**Calculated volume per atom and density of crystals that contain rubidium**

Below are 17 crystals that contain rubidium. The volume per atom and density shown for them are SevenNet-l3i5+D3(BJ) results from SevenNet. One column is different. The mean atomic mass comes from the formula, not from the calculations.

| crystal | structure | mean atomic mass (u) | volume per atom (Å³) | density (g/cm³) |
|---|---|---|---|---|
| Rb2TaNbO6 | I4mm | 54 | 16.67 | 5.39 |
| RbTlO | P4/nmm | 102 | 31.90 | 5.31 |
| RbYO2 | R-3m | 52 | 17.16 | 4.99 |
| Rb3TaO8 | I-42m | 47 | 16.98 | 4.61 |
| RbScO2 | R-3m | 41 | 14.67 | 4.60 |
| Rb2PdBr6 | Fm-3m | 84 | 31.14 | 4.48 |
| RbI | CsCl type | 106 | 42.16 | 4.18 |
| RbSbF6 | R-3 | 40 | 16.55 | 4.03 |
| RbYF4 | R-3m | 42 | 17.31 | 4.00 |
| CsRbNaScF6 | F-43m | 40 | 16.85 | 3.94 |
| RbBr | CsCl type | 83 | 34.83 | 3.94 |
| RbLiBrF | R3m | 48 | 21.75 | 3.65 |
| CsRbCl2 | P4/mmm | 72 | 33.10 | 3.63 |
| CsRbClF | P4mm | 68 | 33.91 | 3.34 |
| Rb2S3 | Cmc2_1 | 53 | 29.40 | 3.02 |
| Rb2KAsCl6 | Fm-3m | 50 | 31.61 | 2.61 |
| RbAlH8N4 | P4/n | 13 | 9.74 | 2.15 |

Now compare the volume per atom with the mean atomic mass. Crystals whose volume per atom is larger mostly have a higher mean atomic mass too. This is a tendency, not a strict rule. Not every pair follows this. For RbYF4, the volume per atom is 17.31 Å³, above the 16.67 Å³ of Rb2TaNbO6. But the mean atomic mass of RbYF4 is 42 u, which is lower than the 54 u of Rb2TaNbO6. In the table, RbI has the largest volume per atom. That value is 42.16 Å³. At the other end sits RbAlH8N4, with 9.74 Å³.